I've put the formation energy and mean nearest-neighbour distance of 18 crystals of space group Cm that contain selenium into the table below. The figures come from PET-MAD-S 1.6 calculations run in UPET. Just to be clear, the mean atomic masses are not computed results but are simply derived from the formulae.

| crystal | mean atomic mass (u) | formation energy (eV/atom) | mean nearest-neighbour distance (Å) |
|---|---|---|---|
| Al4Cd2Se3S5 | 52.14 | -1.066 | 2.48 |
| Mg3Zn4Cd2Se9 | 70.56 | -1.039 | 2.50 |
| Zn2SeS | 60.45 | -0.937 | 2.37 |
| Zn5Cd3Se3S5 | 66.33 | -0.879 | 2.40 |
| MgZn3Hg2Se6 | 91.29 | -0.754 | 2.50 |
| Cd6Te3SeS2 | 100.03 | -0.670 | 2.65 |
| Zn3Cd4Te6Se | 106.45 | -0.605 | 2.66 |
| Sn2Pb4TeSe2S3 | 120.66 | -0.570 | 2.86 |
| TiCu4GeSe6 | 70.71 | -0.487 | 2.39 |
| MgZnHg6Se2S6 | 102.72 | -0.483 | 2.49 |
| ZnCdSn3Se5 | 92.88 | -0.479 | 2.71 |
| CdHgSn3Se5 | 106.40 | -0.407 | 2.82 |
| ZnAu2SnSe3S | 105.88 | -0.301 | 2.42 |
| Ge2Bi2Se5 | 106.45 | -0.270 | 2.65 |
| Sn2Bi2Te4Se | 138.31 | -0.270 | 2.96 |
| Ag2HgSiTeSe3 | 101.12 | -0.266 | 2.46 |
| Hg6Te5Se | 160.04 | -0.217 | 2.78 |
| Ge4Sn4Te7Se | 108.60 | -0.159 | 2.84 |

Broadly, the higher the mean atomic mass, the higher the formation energy, though the rule is not strict. The trend breaks down for Sn2Pb4TeSe2S3 and Ag2HgSiTeSe3. Although Sn2Pb4TeSe2S3 has the higher mean atomic mass of the two (120.66 u and 101.12 u), its formation energy is lower than that of Ag2HgSiTeSe3 (-0.570 eV/atom and -0.266 eV/atom). These results don't show whether each crystal can be made, and a few of them have only ever existed on paper.